This table gives the distance to the site's neighbours and change in volume per atom of 18 point defects in crystals that contain molybdenum. All values were calculated with PET-OMat-S using UPET 0.3.1.

```
crystal,crystal structure,defect,mean distance to neighbours (Å),change in volume (%)
TiNb2MoSi8,C222,"In-doped, cell of 24 atoms",2.9102,2.874
W3MoSi8,P2/m,12.5% As,2.6703,2.021
Mo3B2,P4/mbm,"P-doped, cell of 30 atoms",2.1417,1.900
Nb2W2Mo,Cm,25% Zr,2.8598,1.756
MoO3,ReO3 type,"Nb-doped, cell of 32 atoms",1.9753,1.478
TiCoMo,Ima2,"Zn-doped, cell of 24 atoms",2.5753,1.182
Ti4Al3Mo,Cm,"25% Nb, −3% biaxial strain in the (100) plane",2.9403,1.105
CaMoO4,I4_1/a,6.25% N,1.7967,0.390
Cr3MoO8,Pm,6.25% N,1.9544,0.230
TaMoN2,P-6,16.7% Nb,2.1846,0.136
AlRu2Mo,Heusler,"W-doped, cell of 32 atoms",2.6307,0.105
Ta3W4Mo,Pmm2,16.7% Nb,2.8885,0.028
TiMoP,Pmn2_1,25% W,2.6799,-0.030
Ru5Mo3,Pmm2,"W-doped, +3% biaxial strain in the (001) plane, cell of 32 atoms",2.8028,-0.044
TaWMo2,P2/m,25% Ti,2.7805,-0.070
Mo,bcc,"Fe-doped, cell of 32 atoms",2.7220,-0.729
Zr3MoC4,C2/m,16.7% Sc,2.3045,-0.775
Ru5Mo,P-6m2,5% Co,2.6708,-0.879
```

In this set, the distance to the site's neighbours is largest for Ti4Al3Mo with 25% Nb and smallest for CaMoO4 with 6.25% N. The change in volume per atom and the distance to the site's neighbours do not appear to be related in any clear way here.